Maximum atomic spin moment and gap between filled and empty levels of point defects in crystals that contain oxygen

The table below holds the maximum atomic spin moment and gap between filled and empty levels for 8 point defects in crystals that contain oxygen. All values are computed with MS2 in VASP. Before these calculations, the crystal structures were relaxed with PBEsol.

| crystal | crystal structure | defect | max. spin moment of an atom (μB) | gap between filled and empty levels (eV) |
|---|---|---|---|---|
| LuTaO4 | P2/c | Ta vacancy, cell of 23 atoms | 0.884 | 0.000 |
| Ti2MnNiO6 | R3 | V-doped, cell of 40 atoms | 1.654 | 0.000 |
| ScZnGaO4 | R3m | Ga vacancy, cell of 27 atoms | 0.331 | 0.000 |
| LiLa4AuO8 | Cmmm | Ba-doped, cell of 28 atoms | 0.068 | 0.000 |
| BiVO4 | I4_1/a | O vacancy, cell of 23 atoms | 0.900 | 0.029 |
| MnIn2O4 | spinel | Mn-on-In antisite, cell of 28 atoms | 4.489 | 0.067 |
| LiNbO3 | R-3 | Pb-doped, cell of 40 atoms | 0.434 | 0.292 |
| CaCO3 | R-3c | Li interstitial, cell of 41 atoms | 0.303 | 1.934 |

The gap between filled and empty levels and the maximum atomic spin moment appear unrelated in this set of crystals.